## Crystals that contain aluminium, calculated maximum zone-centre phonon frequency without LO shift and effective hole mass

For 16 crystals that contain aluminium, the maximum zone-centre phonon frequency without LO shift and effective hole mass given below were calculated with PBEsol, using the unnamed code. The mean atomic mass is determined by the formula and requires no calculation.

| crystal | max. phonon at Γ, no LO shift (cm⁻¹) | mean atomic mass (u) | hole mass (mₑ) |
|---|---|---|---|
| Al2InSb2As (Cm) | 336.16 | 81.2 | 0.122 |
| Al5InSb6 (P31m) | 313.16 | 81.7 | 0.180 |
| AlGa5As2P4 (P3m1) | 454.50 | 54.1 | 0.197 |
| AlGa2AsP2 (Imm2) | 426.76 | 50.5 | 0.244 |
| Al5Sb2As3 (Imm2) | 351.24 | 60.3 | 0.309 |
| Al5InP6 (P3m1) | 467.76 | 36.3 | 0.388 |
| AlCu2BSe4 (I-4) | 547.69 | 60.1 | 0.395 |
| Sc2AlGaN4 (Cm) | 685.26 | 30.3 | 0.423 |
| AlGaP2Se8 (C2) | 441.26 | 65.9 | 0.461 |
| AlGaBN3 (P3m1) | 1078.41 | 24.9 | 0.565 |
| ScAlBi2O6 (R3) | 588.64 | 58.6 | 1.025 |
| ScAl2GaO6 (I-42m) | 1017.10 | 26.5 | 1.330 |
| ScAlBi2O6 (P-6m2) | 789.26 | 58.6 | 1.425 |
| Lu2ScAlO6 (P-6m2) | 805.31 | 51.8 | 1.505 |
| ScAl2InO6 (P-3m1) | 772.65 | 31.0 | 1.540 |
| AlGa2InO6 (R3) | 669.91 | 37.7 | 1.692 |

In general, the maximum zone-centre phonon frequency without LO shift is higher where the effective hole mass is larger. AlGa2InO6 departs from this tendency: its effective hole mass is larger than that of AlGaBN3 (1.692 mₑ against 0.565 mₑ), yet its maximum zone-centre phonon frequency without LO shift is lower (669.91 cm⁻¹ against 1078.41 cm⁻¹). The 3 crystals in the table that contain antimony differ in mean maximum zone-centre phonon frequency without LO shift from the others: 333.52 cm⁻¹ compared with 672.65 cm⁻¹. Of the crystals listed, AlGaBN3 has the highest maximum zone-centre phonon frequency without LO shift (1078.41 cm⁻¹) and Al5InSb6 the lowest (313.16 cm⁻¹).